The table below gives the densities of states near the Fermi level of 12 crystals of space group Immm, calculated with LDA (VWN) in FLEUR. The calculations used crystal structures that had previously been relaxed with PBE. I should add that the mean atomic mass comes from the formula, not from the calculations.

```
crystal  DOS within 0.2 eV of the Fermi level (states/eV per atom)  mean atomic mass (u)
Ti3CN2                                                       0.367                 30.60
TiNbSi2                                                      0.498                 49.24
Nb3CN2                                                       0.423                 53.12
ZrNb2N3                                                      0.389                 53.18
VNi2                                                         0.899                 56.11
Hf2MoN3                                                      0.377                 82.49
W2MoN3                                                       0.617                 84.28
Pd3Pt2                                                       2.000                141.88
Pt2Ru                                                        1.596                163.74
Pt2Rh                                                        1.979                164.36
Pt2Os                                                        1.361                193.46
Pt2Ir                                                        1.731                194.13
```

At 2.000 states/eV per atom, the density of states near the Fermi level of Pd3Pt2 is the highest in the table. That of Ti3CN2, at 0.367 states/eV per atom, is the lowest. The mean atomic mass and the density of states near the Fermi level tend to rise together: crystals with a higher mean atomic mass mostly show a higher density of states near the Fermi level.

For Hf2MoN3 and TiNbSi2 the tendency is reversed. The mean atomic mass is 82.49 u for Hf2MoN3 and 49.24 u for TiNbSi2, while the density of states near the Fermi level is 0.377 states/eV per atom and 0.498 states/eV per atom, so that the density of states near the Fermi level of Hf2MoN3 is lower despite its higher mean atomic mass. Comparing Pt2Os with Pd3Pt2 gives a further counterexample: the mean atomic mass is 193.46 u for Pt2Os and 141.88 u for Pd3Pt2, whereas the density of states near the Fermi level is 1.361 states/eV per atom for Pt2Os and 2.000 states/eV per atom for Pd3Pt2, so the density of states near the Fermi level of Pt2Os is lower despite its higher mean atomic mass. The mean density of states near the Fermi level is 1.733 states/eV per atom for the 5 crystals that contain platinum, against 0.510 states/eV per atom for the rest.